For 16 crystals of space group R32, the table reports the minimum direct gaps as calculated with PBEsol in SIESTA 5.4.2. Unlike the other columns, the mean atomic mass follows directly from the formula, not from the calculations.

| crystal | mean atomic mass (u) | minimum direct gap (eV) |
|---|---|---|
| YSc2InO6 | 38.96 | 2.2 |
| TiO2 | 26.62 | 3.9 |
| SrSc2ZrO6 | 36.48 | 3.1 |
| ScGaO3 | 32.54 | 3.7 |
| LaAl2BiO6 | 49.78 | 2.8 |
| CaZrGa2O6 | 36.67 | 3.4 |
| SrLa2TiO6 | 50.93 | 2.3 |
| YAlS3 | 42.41 | 1.7 |
| YAlSe3 | 70.56 | 1.2 |
| Lu2YScO6 | 57.98 | 2.9 |
| YGa3B4O12 | 26.67 | 4.9 |
| LaLuIn2O6 | 63.95 | 2.7 |
| SrSc2TiO6 | 32.14 | 2.4 |
| CaZrAl2O6 | 28.13 | 3.7 |
| YAlO3 | 32.78 | 4.3 |
| LaLu2YO6 | 67.38 | 3.3 |

As a rule, the minimum direct gap is smaller where the mean atomic mass is higher, with some exceptions. One exception involves LaLu2YO6 and YSc2InO6. The mean atomic mass of LaLu2YO6 (67.38 u) exceeds that of YSc2InO6 (38.96 u), while its minimum direct gap (3.3 eV) is larger than that of YSc2InO6 (2.2 eV). Another exception appears with SrSc2TiO6 and CaZrGa2O6. Although CaZrGa2O6 has the higher mean atomic mass, 36.67 u compared with 32.14 u for SrSc2TiO6, its minimum direct gap of 3.4 eV is larger than that of SrSc2TiO6, which is 2.4 eV. No crystal here exceeds YGa3B4O12 in minimum direct gap (4.9 eV), and none falls below YAlSe3 (1.2 eV). Averaged over the 3 crystals that contain gallium, the minimum direct gap is 4.0 eV. The remaining crystals average 2.8 eV.

Whether all of these crystals can be made does not follow from such calculations. Some exist only on paper.